Mean nearest-neighbour distance, formation energy and Fermi velocity for a set of crystals of space group P4/mmm

For 8 crystals of space group P4/mmm I calculated the mean nearest-neighbour distance, formation energy and Fermi velocity with r2SCAN+rVV10, running the calculations in VASP 6.6.1. The table lists the results.

```
crystal  mean nearest-neighbour distance (Å)  formation energy (eV/atom)  mean Fermi velocity (×10⁵ m/s)
ScAlAs2                                2.677                      -0.864                           6.464
TaAlRu2                                2.653                      -0.740                           5.011
ZrTaSi2                                2.613                      -0.386                           5.041
HfTaSi2                                2.604                      -0.316                           5.420
TiTaSi2                                2.547                      -0.285                           4.589
TaAu3                                  2.872                      -0.082                           6.877
NiMo                                   2.619                       0.059                           3.972
NbRuMo2                                2.730                       0.064                           3.913
```

The mean nearest-neighbour distance ranges from 2.547 Å for TiTaSi2 up to 2.872 Å for TaAu3. The mean nearest-neighbour distance and the Fermi velocity appear unrelated in this set of crystals. Replacing one element by the next one down its group does not shift the mean nearest-neighbour distance consistently in one direction: TiTaSi2 2.547 Å, ZrTaSi2 2.613 Å, HfTaSi2 2.604 Å.